Minimum direct gap and density computed for crystals that contain phosphorus

For 8 crystals that contain phosphorus, the minimum direct gap and density were calculated with LDA in VASP 6.6.1 and are given in the table.

```
crystal	structure	minimum direct gap (eV)	density (g/cm³)
BP	R-3m	2.38	3.04
AlP	wurtzite	2.34	2.39
Al3Ga2P5	R3m	1.93	3.12
Al2InP3	P3m1	1.89	3.35
AlGa3P4	Cm	1.39	3.78
Ca4P2O	I4/mmm	1.27	2.76
Ga2InP3	I-4m2	1.18	4.52
RuP2	Pnnm	0.97	6.38
```

A density of 6.38 g/cm³ is calculated for RuP2, the highest value in the table. The lowest, 2.39 g/cm³, belongs to AlP. The density mostly decreases as the minimum direct gap increases. This does not hold for Al3Ga2P5 and Ca4P2O. The minimum direct gap of Al3Ga2P5 is larger, 1.93 eV against 1.27 eV, while its density is higher, 3.12 g/cm³ against 2.76 g/cm³. LDA usually gives slightly smaller volumes than are measured, which leads to densities that are slightly too high.